Computed surface energy, electron affinity and ionisation energy for a set of films that contain hafnium

This entry collects the surface energy, electron affinity and ionisation energy of 8 films that contain hafnium. The values are results of PBEsol calculations performed with VASP 6.6.1.

| crystal | crystal structure | film | surface energy (J/m²) | electron affinity (eV) | ionisation energy (eV) |
|---|---|---|---|---|---|
| HfTiSe4(110) | I4_1/amd | 6.2 Å | 0.233 | 5.1 | 6.007 |
| HfTiO4(010) | P2_1/m | 7.7 Å | 0.557 | 3.6 | 7.471 |
| HfSO(001) | P2_13 | 5.7 Å | 1.383 | 3.2 | 5.743 |
| HfSnS4(100) | P2_1 | 18.6 Å | 0.547 | 5.8 | 6.457 |
| Sr2ZrHfO6(100) | I4/m | 8.6 Å | 1.279 | 2.2 | 5.909 |
| Sr2ZrHfN4(010) | C2/m | 5.0 Å | 2.000 | 2.5 | 2.674 |
| ZrHfO4(010) | P2_1/m | 7.1 Å | 1.142 | 2.3 | 5.848 |
| HfCdO3(11-20) | R3c | 8.3 Å | 1.315 | 4.1 | 6.324 |

Crystals with a higher surface energy tend, on the whole, to have a lower ionisation energy. The tendency does not hold for HfTiO4(010) and HfTiSe4(110). With a surface energy of 0.557 J/m², HfTiO4(010) lies above HfTiSe4(110) at 0.233 J/m², yet the ionisation energy of HfTiO4(010) is higher, with 7.471 eV against 6.007 eV. Of the crystals in the table, Sr2ZrHfN4(010) has the highest surface energy, at 2.000 J/m², and HfTiSe4(110) the lowest, at 0.233 J/m².